Crystals that contain oxygen and their computed elastic constant C44, density and elastic constant C12

Here we gather the calculated elastic constant C44, density and elastic constant C12 of 6 crystals that contain oxygen. Every value was obtained with PBE using CP2K 2026.2.

```
crystal	structure	C44 (GPa)	density (g/cm³)	C12 (GPa)
CaZrO3	cubic perovskite	64.6	4.209	70.4
ZrSeO	P4/nmm	86.3	6.748	123.9
NbAlPb2O6	P4/mmm	105.5	8.246	105.6
GaIn2BiO6	R3	46.9	7.533	125.8
Ba2HfNbO6	P4/mmm	87.2	7.346	86.4
Ba2ZrSnO6	P4/mmm	89.9	6.356	73.4
```

The density ranges from 4.209 g/cm³ for CaZrO3 up to 8.246 g/cm³ for NbAlPb2O6, so these two crystals mark the lowest and the highest density in the table. If we order the crystals by density, we see that those with a higher density mostly also have a higher elastic constant C12, though not in every case. NbAlPb2O6 and ZrSeO run against this tendency. NbAlPb2O6 has the higher density (8.246 g/cm³ against 6.748 g/cm³), while its elastic constant C12 of 105.6 GPa is lower than the 123.9 GPa of ZrSeO. A mean density of 5.771 g/cm³ is found for the 3 crystals that contain zirconium, against 7.708 g/cm³ for all the rest.